## Calculated band gap and surface energy of films that contain indium

The band gap and surface energy reported here for 17 films that contain indium are calculated values. They were obtained with GPAW, using PBE.

```
crystal	crystal structure	film	band gap (eV)	surface energy (J/m²)
Al2InP3(100)	Cmc2_1	12.0 Å	1.792	0.77
Ba4In2Te2S5(100)	P4/mbm	4.2 Å	1.636	0.40
AlInP2(11-20)	R3m	12.1 Å	1.344	0.71
Al4InAs2P3(010)	Cm	8.0 Å	1.334	0.71
Al2InAs3(11-20)	P3m1	8.3 Å	1.209	0.56
InAuAsCl(100)	Pmn2_1	4.1 Å	1.069	0.02
GaIn2SbAs2(100)	Imm2	8.8 Å	0.867	0.44
In2AsP(11-20)	R3m	6.4 Å	0.627	0.55
InN(001)	rock salt	4.7 Å	0.000	0.74
InSb(100)	I-4m2	14.9 Å	0.000	0.37
YInN2(110)	P4/mmm	7.2 Å	0.000	0.81
InP(110)	rock salt	5.9 Å	0.000	0.71
In4Ni(110)	Ccce	5.6 Å	0.000	0.46
InAuSn(11-20)	P3m1	3.7 Å	0.000	0.51
YSc2In2N5(100)	C2/m	14.2 Å	0.000	2.00
InSe(110)	rock salt	4.2 Å	0.000	0.24
Ba2InBi(110)	Amm2	3.6 Å	0.000	0.40
```

The surface energy ranges from 0.02 J/m² for InAuAsCl(100) to 2.00 J/m² for YSc2In2N5(100). When the crystals are compared by band gap, no consistent trend in the surface energy is observed. Averaged over the 3 crystals that contain nitrogen, the surface energy is 1.18 J/m². For the other crystals, the average is 0.49 J/m².